## Calculated change in volume per atom and substitution energy of point defects in crystals that contain cobalt

Here we compare 10 point defects in crystals that contain cobalt. For each, the table gives the change in volume per atom and substitution energy. These were calculated with HSE06, using the unnamed code.

| crystal | crystal structure | defect | change in volume (%) | substitution energy (eV) |
|---|---|---|---|---|
| Zr6In2Co | P-62m | Ta-doped, cell of 27 atoms | −1.10 | 0.81 |
| CoPdO2 | R-3m | Cu-doped, cell of 28 atoms | −0.46 | 0.22 |
| CoSn2 | I4/mcm | Fe-doped, cell of 24 atoms | 0.02 | 1.22 |
| TiCoSi | P-62m | Fe-doped, cell of 27 atoms | 0.06 | 0.98 |
| Al6CoRh2Ru3 | Cmmm | Ni-doped, cell of 48 atoms | 0.20 | −0.85 |
| ScZr3Co8 | R3m | Lu-doped, cell of 48 atoms | 0.52 | 0.46 |
| V3Co | Pm-3n | Cu-doped, cell of 32 atoms | 0.65 | 0.84 |
| TaCo3 | Cu3Au type | Hf-doped, cell of 32 atoms | 0.74 | −0.06 |
| AlCo2Si2 | P-3m1 | Cd-doped, cell of 45 atoms | 1.50 | 2.87 |
| CoSi2 | fluorite | Ti-doped, cell of 24 atoms | 3.59 | 1.18 |

In this table, knowing the change in volume per atom of a crystal tells us little about its substitution energy. The mean change in volume per atom is 1.72 % for the 3 crystals that contain silicon. It is 0.08 % for the others. Two conventions apply. The defects are neutral. Their energies refer to exchange of atoms with the pure elements.